This section reports calculated values of the bulk modulus and transverse speed of sound for 12 crystals that contain calcium. All calculations were carried out in SevenNet 0.13.0 at the SevenNet-l3i5 level.

\begin{tabular}{lrrr}
\hline
crystal & structure & bulk modulus (GPa) & transverse speed of sound (km/s) \\
\hline
Ca2HfTeO6 & C2/m & 139 & 3.32 \\
CaMg4PbS6O24 & P-3 & 43 & 3.15 \\
Ca2Nb2O7 & Cmc2\_1 & 100 & 3.32 \\
BaCaH4 & Pmn2\_1 & 31 & 2.03 \\
Sr4CaO5 & I4/m & 85 & 3.50 \\
CaZn3O4 & Amm2 & 99 & 2.25 \\
SrCaSn2O6 & Fm-3m & 147 & 3.94 \\
CaHf2SnO6 & P4/mmm & 166 & 3.34 \\
Ca4AgAuO6 & C2/m & 80 & 2.73 \\
BaCaSn2O6 & P4/mmm & 143 & 3.66 \\
CaSc2ZrO6 & R3 & 148 & 4.02 \\
Ca6SiSnO2 & Fm-3m & 62 & 3.34 \\
\hline
\end{tabular}

As a rule, though not without exceptions, a higher transverse speed of sound is accompanied by a higher bulk modulus. Against this tendency, Sr4CaO5 has a higher transverse speed of sound than Ca2HfTeO6 (3.50 km/s and 3.32 km/s) but a lower bulk modulus (85 GPa and 139 GPa). Although the transverse speed of sound of Ca2Nb2O7 (3.32 km/s) is close to that of CaHf2SnO6 (3.34 km/s), the two differ clearly in bulk modulus, with 100 GPa against 166 GPa.